For 18 point defects in crystals that contain sulfur, the distance to the site's neighbours and change in volume per atom given below were calculated with PBE+D3(BJ) using GPAW.

```
crystal     crystal structure                                                                defect  mean distance to neighbours (Å)  change in volume (%)
W4TeS7                   P3m1                                                                25% Bi                           2.7012                 8.183
NbTeS                   P-6m2                                            Bi-doped, cell of 24 atoms                           2.9173                 4.471
TaNbW2S8                 Pmm2                                                              12.5% Bi                           3.0143                 4.244
MoSnS4                  P-6m2                                                              6.25% Cl                           2.7862                 2.074
WMoSeS3                  P3m1                                                              16.7% Cl                           2.5785                 1.032
Ga8Se7S                    Cm                                            Ge-doped, cell of 32 atoms                           2.5041                 0.724
Mo2TeSe2S                P3m1  Bi-doped, +1.6% biaxial strain in the (0001) plane, cell of 24 atoms                           2.8744                 0.335
HfSnSe2S2                P3m1                                                              12.5% Sb                           2.9513                 0.321
TaWS4                   P-6m2                                            Cl-doped, cell of 24 atoms                           2.5376                 0.238
Hf2TiSe3S3               P3m1                                                              16.7% As                           2.5779                 0.091
NbMoSeS3                 P3m1                                                              5.56% Cl                           2.4869                -0.355
Ga4TeSe2S                P2/m                                                              12.5% Cl                           2.5327                -0.440
Nb4Se5S3                 P3m1                                            As-doped, cell of 36 atoms                           2.6098                -0.942
W3MoSe6S2                P3m1                                                              16.7% As                           2.5846                -1.267
ZrTiSe2S2               P-3m1                                            As-doped, cell of 24 atoms                           2.6877                -1.338
TaMoS4                  P-3m1                                            Re-doped, cell of 36 atoms                           2.3963                -1.351
Al4TeSeS2                P3m1  As-doped, +1.5% biaxial strain in the (0001) plane, cell of 32 atoms                           2.4293                -1.353
WMoTe2S2                 P3m1                                             P-doped, cell of 36 atoms                           2.4472                -1.634
```

Comparing any two crystals, the one with the larger distance to the site's neighbours usually has the larger change in volume per atom too. For As-doped ZrTiSe2S2 and Ge-doped Ga8Se7S, the distance to the site's neighbours is 2.6877 Å and 2.5041 Å, and the change in volume per atom is -1.338 % and 0.724 %. Here the crystal with the larger distance to the site's neighbours has the smaller change in volume per atom, against the tendency.

W4TeS7 with 25% Bi and As-doped ZrTiSe2S2 have nearly the same distance to the site's neighbours, 2.7012 Å and 2.6877 Å, but clearly different changes in volume per atom, 8.183 % and -1.338 %. Among these crystals, P-doped WMoTe2S2 has the smallest change in volume per atom, -1.634 %, while that of W4TeS7 with 25% Bi is largest, 8.183 %. A mean change in volume per atom of -0.290 % holds for the 11 crystals that contain selenium, against 2.318 % for the rest.